Calculated density and lattice parameter a of crystals of space group P3m1

The values in the table below are the density and lattice parameter a of 15 crystals of space group P3m1, calculated with PBE+D3(BJ) using VASP 6.6.1.

| crystal | density (g/cm³) | a (Å) |
|---|---|---|
| Si3GeSnC3 | 4.7 | 3.36 |
| Ta2Mo2TeSe7 | 8.1 | 3.38 |
| SiGePb2C4 | 7.9 | 3.44 |
| Ta2TeSe3 | 9.1 | 3.49 |
| HfVSe3S | 6.6 | 3.52 |
| ZrTiSeS3 | 4.2 | 3.53 |
| Al3Ga5S8 | 3.3 | 3.57 |
| Ga2Hg2Se3S | 7.0 | 3.72 |
| Ga2In2SeS3 | 4.6 | 3.76 |
| Cd2BrCl3 | 4.4 | 3.89 |
| Bi2SbS3 | 6.8 | 4.06 |
| CuI | 6.2 | 4.08 |
| In4I3Cl | 4.9 | 4.25 |
| Cd2AsBr | 5.1 | 4.48 |
| SnBiF | 8.9 | 4.73 |

Ta2TeSe3 comes out with the highest density in the table (9.1 g/cm³), and Al3Ga5S8 with the lowest density (3.3 g/cm³). Sorting the table by density does not bring the lattice parameter a into any recognisable order.